## Minimum optical phonon frequency and Young's modulus of crystals of space group Fdd2: Calculated Values

The minimum optical phonon frequency and Young's modulus of 11 crystals of space group Fdd2 were computed in UPET at the PET-OMat-S level and are listed here.

| crystal | min. optical phonon at Γ (cm⁻¹) | Young's modulus (GPa) |
|---|---|---|
| CoCuSb4 | 57 | 76 |
| CrCoSb4 | 59 | 108 |
| Eu2AlPd2 | 60 | 62 |
| Sr3As2 | 61 | 32 |
| Ca2AlPd2 | 66 | 62 |
| FeCoSb4 | 67 | 147 |
| TiGaSb | 72 | 140 |
| TiAlAs | 114 | 179 |
| WSiGe | 120 | 201 |
| MoSiGe | 121 | 222 |
| Nb3AsP2 | 127 | 249 |

The highest minimum optical phonon frequency in the table belongs to Nb3AsP2, at 127 cm⁻¹, and the lowest to CoCuSb4, at 57 cm⁻¹. Where the minimum optical phonon frequency is higher, the Young's modulus is usually higher too. Compare Sr3As2 with CoCuSb4: the minimum optical phonon frequency is 61 cm⁻¹ against 57 cm⁻¹, while the Young's modulus is 32 GPa against 76 GPa, so Sr3As2 has the lower Young's modulus despite the higher minimum optical phonon frequency. Split by whether they contain antimony, the crystals differ in mean minimum optical phonon frequency: 64 cm⁻¹ for those 4, 96 cm⁻¹ for the others.